The table below lists the minimum optical phonon frequency and lattice parameter a of 9 crystals with the half-Heusler structure that contain arsenic, calculated with MACE-MPA-0 in MACE.

| crystal | min. optical phonon at Γ (cm⁻¹) | a (Å) |
|---|---|---|
| AuSiAs | 85.86 | 6.23 |
| PtGeAs | 133.87 | 6.11 |
| PdGeAs | 121.80 | 6.10 |
| PdSiAs | 124.24 | 5.99 |
| TiIrAs | 170.99 | 5.96 |
| ZrCoAs | 212.76 | 5.84 |
| ScNiAs | 205.47 | 5.82 |
| NiSiAs | 151.88 | 5.70 |
| FeSiAs | 166.54 | 5.52 |

The minimum optical phonon frequency ranges from 85.86 cm⁻¹ for AuSiAs to 212.76 cm⁻¹ for ZrCoAs. As a tendency, a crystal with a larger lattice parameter a has a lower minimum optical phonon frequency. One exception is ZrCoAs, whose lattice parameter a of 5.84 Å is larger than the 5.52 Å of FeSiAs, whilst its minimum optical phonon frequency, 212.76 cm⁻¹, is higher than 166.54 cm⁻¹. The tendency is broken once more by TiIrAs and NiSiAs. Although the lattice parameter a of TiIrAs is larger (5.96 Å against 5.70 Å), the minimum optical phonon frequency of TiIrAs is higher, with 170.99 cm⁻¹ against 151.88 cm⁻¹. If you split the table into the 4 crystals that contain silicon and the rest, the mean minimum optical phonon frequency is 132.13 cm⁻¹ for the first group and 168.98 cm⁻¹ for the second.